Calculated lattice parameter b and lattice parameter a for crystals of space group Pnma that contain iodine

For 6 crystals of space group Pnma that contain iodine I computed the lattice parameter b and lattice parameter a with PBEsol in Quantum ESPRESSO, and the results are collected in the table below.

```
crystal   b (Å)   a (Å)
CsPbI3   4.7537  10.385
RbCaI3   4.5998  10.310
RbPbI3   4.7258  10.277
RbSrI3   4.8206   9.956
RbBaI3   5.1320   9.076
BaI2     5.2311   8.770
```

Of all the entries, BaI2 shows the largest lattice parameter b (5.2311 Å) and RbCaI3 the smallest (4.5998 Å). On the whole, a larger lattice parameter b goes along with a smaller lattice parameter a in this set. This does not hold for CsPbI3 and RbCaI3: the lattice parameter b of CsPbI3 is larger (4.7537 Å compared with 4.5998 Å), but its lattice parameter a is larger, 10.385 Å against 10.310 Å. In the sequence RbCaI3 4.5998 Å, RbSrI3 4.8206 Å, RbBaI3 5.1320 Å, each step down the group gives a larger value of the lattice parameter b.